Summary: minimum direct gap and effective electron mass of crystals that contain selenium

Using GPAW 26.7.0 with PBE+D3(BJ), I calculated the minimum direct gap and effective electron mass of 15 crystals that contain selenium, and these are the values.

```
crystal      structure  minimum direct gap (eV)  electron mass (mₑ)
Y2SeS2           P-3m1                     1.91               0.922
AlPSe4            I222                     1.23               0.626
ZrSn2Se2S4        P3m1                     1.13               0.542
Hf3Se2S4          P3m1                     1.32               0.541
WMoTe2Se2         P3m1                     1.17               0.462
MgPbSeS          P-6m2                     1.64               0.391
Hf2Se3S          P-3m1                     1.16               0.390
Sn5SeS9           P3m1                     1.19               0.386
BiSbSe2Br2      P2_1/m                     1.43               0.293
Al2Se3           P-3m1                     1.13               0.262
Mg2Cd2TeSe3         Cm                     1.16               0.141
Ga6TeSe3S2        P321                     1.02               0.130
Cd4SeS3           P3m1                     0.82               0.109
In4TeSe2S           Pm                     0.36               0.087
Ga6In2TeSe7       P3m1                     0.42               0.086
```

Crystals with a larger minimum direct gap mostly have a larger effective electron mass as well. BiSbSe2Br2 and ZrSn2Se2S4 go against this. BiSbSe2Br2 has the larger minimum direct gap of the two (1.43 eV against 1.13 eV), but its effective electron mass of 0.293 mₑ is smaller than the 0.542 mₑ of ZrSn2Se2S4.

The calculations say nothing about whether each of these crystals can actually be made. Some are known only on paper.